This table summarizes outward shift of the neighbours and maximum shift of a host atom of 9 point defects in crystals that contain magnesium, as computed at the PET-OMat-S level with UPET.

```json
[
  {"crystal": "MgZn5Cd2O8", "crystal structure": "P3m1", "defect": "Zn-on-Cd antisite (site 2 of 2), cell of 48 atoms", "mean outward shift of neighbours (Å)": -0.190, "max. shift of a host atom (Å)": 0.30},
  {"crystal": "MgZnO2", "crystal structure": "P4/mmm", "defect": "O vacancy (next to 2 Mg and 4 Zn), +3% biaxial strain in the (001) plane, cell of 31 atoms", "mean outward shift of neighbours (Å)": -0.066, "max. shift of a host atom (Å)": 0.53},
  {"crystal": "Mg3ZnIn2", "crystal structure": "P-62m", "defect": "In vacancy, cell of 35 atoms", "mean outward shift of neighbours (Å)": -0.049, "max. shift of a host atom (Å)": 0.17},
  {"crystal": "Mg3Zn2O5", "crystal structure": "R-3m", "defect": "O vacancy (next to 3 Mg and 3 Zn), cell of 39 atoms", "mean outward shift of neighbours (Å)": -0.026, "max. shift of a host atom (Å)": 0.11},
  {"crystal": "MgZn2O3", "crystal structure": "P3m1", "defect": "Mg-on-Zn antisite (site 1 of 2), +0.75% biaxial strain in the (0001) plane, cell of 24 atoms", "mean outward shift of neighbours (Å)": -0.017, "max. shift of a host atom (Å)": 0.03},
  {"crystal": "YMgAuPb", "crystal structure": "I-4m2", "defect": "Mg-on-Pb antisite, −1% biaxial strain in the (001) plane, cell of 32 atoms", "mean outward shift of neighbours (Å)": -0.008, "max. shift of a host atom (Å)": 0.25},
  {"crystal": "Mg2SnPbSe4", "crystal structure": "Pmm2", "defect": "Pb-on-Sn antisite, cell of 32 atoms", "mean outward shift of neighbours (Å)": 0.030, "max. shift of a host atom (Å)": 0.04},
  {"crystal": "Mg3ZnF8", "crystal structure": "Cmmm", "defect": "Zn-on-Mg antisite (site 1 of 2), cell of 24 atoms", "mean outward shift of neighbours (Å)": 0.037, "max. shift of a host atom (Å)": 0.05},
  {"crystal": "Mg2Sn", "crystal structure": "antifluorite", "defect": "Sn-on-Mg antisite, cell of 24 atoms", "mean outward shift of neighbours (Å)": 0.061, "max. shift of a host atom (Å)": 0.06}
]
```

In general, maximum shift of a host atom falls as outward shift of the neighbours rises in this set. For the Sn-on-Mg antisite in Mg2Sn and the Mg-on-Zn antisite in MgZn2O3, the trend is reversed: 0.061 Å against -0.017 Å in outward shift of the neighbours, but 0.06 Å against 0.03 Å in maximum shift of a host atom, so the maximum shift of a host atom of the Sn-on-Mg antisite in Mg2Sn is larger. We find the smallest outward shift of the neighbours for the Zn-on-Cd antisite in MgZn5Cd2O8, -0.190 Å, and the largest for the Sn-on-Mg antisite in Mg2Sn, 0.061 Å. Crystals that contain oxygen (4 in total) have a mean outward shift of the neighbours of -0.075 Å, against 0.014 Å for the others.